### Computed density, mean nearest-neighbour distance and formation energy across crystals of space group R3m that contain silicon

Below are 12 crystals of space group R3m that contain silicon with their density, mean nearest-neighbour distance and formation energy, each calculated in VASP 6.6.1 using LDA.

\begin{tabular}{lrrr}
\hline
crystal & density (g/cm³) & mean nearest-neighbour distance (Å) & formation energy (eV/atom) \\
\hline
Si5Ge2C3 & 3.8 & 1.9706 & 0.4355 \\
SiPbSb2 & 6.0 & 2.6656 & 0.2884 \\
Al4SiC2 & 2.8 & 2.0974 & 0.1885 \\
MgSiSb2 & 4.1 & 2.5961 & 0.1086 \\
Si4SnC5 & 4.3 & 1.8901 & 0.0526 \\
Ag4HgRh2Si & 11.7 & 2.5581 & 0.0010 \\
Si5GeC4 & 3.7 & 1.9298 & -0.0123 \\
SiC & 3.3 & 1.8782 & -0.2666 \\
Li4HgRh2Si & 7.4 & 2.4450 & -0.4550 \\
Pt4Si3Ge & 13.1 & 2.4860 & -0.5283 \\
MgSiN2 & 3.1 & 1.7747 & -1.1638 \\
HfSi3O8 & 2.8 & 1.6315 & -3.1842 \\
\hline
\end{tabular}

A higher density mostly goes with a larger mean nearest-neighbour distance. Not every pair follows the rule. The density of Si4SnC5 is higher than that of Al4SiC2, 4.3 g/cm³ against 2.8 g/cm³, yet its mean nearest-neighbour distance, 1.8901 Å, is smaller than that of Al4SiC2, 2.0974 Å. The largest mean nearest-neighbour distance belongs to SiPbSb2 (2.6656 Å), the smallest to HfSi3O8 (1.6315 Å).